Computed maximum atomic spin moment, formation energy, volume per atom and band gap on the k-point mesh for crystals of space group P-3

The values in this table come from PBE+U calculations in VASP and cover the maximum atomic spin moment, formation energy, volume per atom and band gap on the k-point mesh of 9 crystals of space group P-3. A gap below 0.1 eV counts as zero.

| crystal | max. spin moment of an atom (μB) | formation energy (eV/atom) | volume per atom (Å³) | gap on the k-point mesh (eV) |
|---|---|---|---|---|
| Eu2Au12As6P | 6.7 | −0.18 | 20.85 | 0.0 |
| Li2Mn6HgO12 | 3.7 | −1.85 | 10.40 | 0.0 |
| NaLi3Mn2F12 | 3.0 | −2.88 | 11.74 | 3.1 |
| Na4Ti3Mn2O12 | 3.0 | −2.58 | 11.09 | 1.6 |
| Co2Ag14O9 | 2.6 | −0.34 | 15.28 | 0.0 |
| Na8Tl6Co2O9 | 2.6 | −1.21 | 18.93 | 0.5 |
| CaNi2P2O8 | 1.8 | −2.50 | 13.62 | 4.1 |
| Na14Ni2O9 | 1.8 | −1.42 | 14.35 | 1.4 |
| NaV6Cu2O12 | 1.7 | −2.16 | 11.22 | 0.0 |

Where the formation energy is higher, the band gap on the k-point mesh is mostly smaller. Na8Tl6Co2O9 departs from this tendency: its formation energy is higher than that of NaV6Cu2O12 (−1.21 eV/atom against −2.16 eV/atom), yet its band gap on the k-point mesh is larger (0.5 eV against 0.0 eV).